**Table of maximum zone-centre phonon frequency without LO shift, density, lattice parameter a and minimum optical phonon frequency for crystals of the Cu3Au type**

The table below lists the maximum zone-centre phonon frequency without LO shift, density, lattice parameter a and minimum optical phonon frequency of 12 crystals of the Cu3Au type, all calculated with PET-OMat-S in UPET 0.3.1.

```
crystal	max. phonon at Γ, no LO shift (cm⁻¹)	density (g/cm³)	a (Å)	min. optical phonon at Γ (cm⁻¹)
Zr3Hf	168	8.16	4.515	92
CoNi3	275	9.04	3.508	202
MnNi3	287	8.53	3.557	211
Ni3Sb	243	9.60	3.722	141
Mg3Pd	305	4.00	4.208	107
MnZn3	253	8.06	3.726	157
ScGa3	234	6.02	4.124	123
AlFe3	348	6.64	3.651	221
HfAg3	124	10.95	4.238	66
NbCo3	245	9.25	3.644	177
TiRh3	212	10.40	3.847	161
FeIr3	165	18.87	3.818	102
```

As a rule, though with exceptions, the minimum optical phonon frequency is lower where the lattice parameter a is larger. Compare ScGa3 and FeIr3: ScGa3 has a lattice parameter a of 4.124 Å and FeIr3 one of 3.818 Å, so ScGa3 has the larger lattice parameter a. Its minimum optical phonon frequency is higher, though: 123 cm⁻¹ for ScGa3, 102 cm⁻¹ for FeIr3. AlFe3 and CoNi3 are another exception: AlFe3 has the larger lattice parameter a (3.651 Å against 3.508 Å), yet its minimum optical phonon frequency is higher (221 cm⁻¹ against 202 cm⁻¹). The 3 crystals that contain nickel have a mean lattice parameter a of 3.596 Å, the others one of 3.975 Å.